Films with (010) faces: electron affinity, band gap and ionisation energy

For 8 films with (010) faces, the table gives electron affinity, band gap and ionisation energy as calculated with rev-vdW-DF2 in CP2K. The crystal structures come from an earlier relaxation with r2SCAN.

```
crystal         crystal structure    film  electron affinity (eV)  band gap (eV)  ionisation energy (eV)
BaTiAg2S4(010)               I222   7.0 Å                   4.562            1.2                     5.8
GaIn2AsP2(010)               Imm2  18.4 Å                   4.436            0.6                     5.1
Al4GaSb5(010)                Imm2  10.9 Å                   4.243            0.6                     4.9
LiInSe2(010)               Pna2_1   4.2 Å                   4.110            2.2                     6.3
ScAl5N6(010)                 C2/m   8.8 Å                   4.015            0.8                     4.8
GaAlN2(010)                    Cm   7.9 Å                   3.694            2.2                     5.9
MgSiN2(010)                Pna2_1   6.5 Å                   3.045            2.6                     5.7
Sr3As4(010)                  Fdd2  13.3 Å                   2.862            0.7                     3.5
```

A larger band gap tends to go with a higher ionisation energy. One exception is ScAl5N6(010). Its band gap is larger than that of GaIn2AsP2(010), 0.8 eV against 0.6 eV, but its ionisation energy is lower, 4.8 eV against 5.1 eV. The 3 crystals that contain nitrogen have a mean band gap of 1.9 eV, the others one of 1.1 eV.